## Elastic constant C12, minimum optical phonon frequency and shear modulus of crystals that contain lithium

For this exercise we take 10 crystals that contain lithium and tabulate their elastic constant C12, minimum optical phonon frequency and shear modulus, values that were calculated with MACE-MPA-0 using MACE.

```
crystal,C12 (GPa),min. optical phonon at Γ (cm⁻¹),shear modulus (GPa)
LiPt3 (Cu3Au type),136.9,98.0,77.9
Ca2LiGaO4 (P4/mmm),120.4,-152.0,53.1
LiZn3SbO6 (R-3c),109.4,59.3,49.7
Li2VOsO6 (R3),78.8,128.2,67.8
Li2NbFe3O8 (R-3m),74.6,52.7,52.1
LiMgAuSn (F-43m),60.4,96.2,12.9
LiScO2 (P4_12_12),54.6,35.1,17.6
LiBS2 (I-42d),44.4,151.7,39.1
Li6FePb2 (P-62m),12.2,-30.6,8.7
Li2CeP2 (P4/nmm),11.4,81.1,29.4
```

As a rule, though not without exceptions, a higher elastic constant C12 goes together with a higher shear modulus in this table. One exception is LiMgAuSn compared with LiBS2. Its elastic constant C12 of 60.4 GPa exceeds the 44.4 GPa of LiBS2, while its shear modulus of 12.9 GPa is lower than the 39.1 GPa of LiBS2. The shear modulus is highest for LiPt3, at 77.9 GPa, and lowest for Li6FePb2, at 8.7 GPa.

Before reading the table further, recall the convention used for phonon frequencies. A negative value stands for an imaginary frequency, so any crystal showing one cannot be stable in the structure that was computed.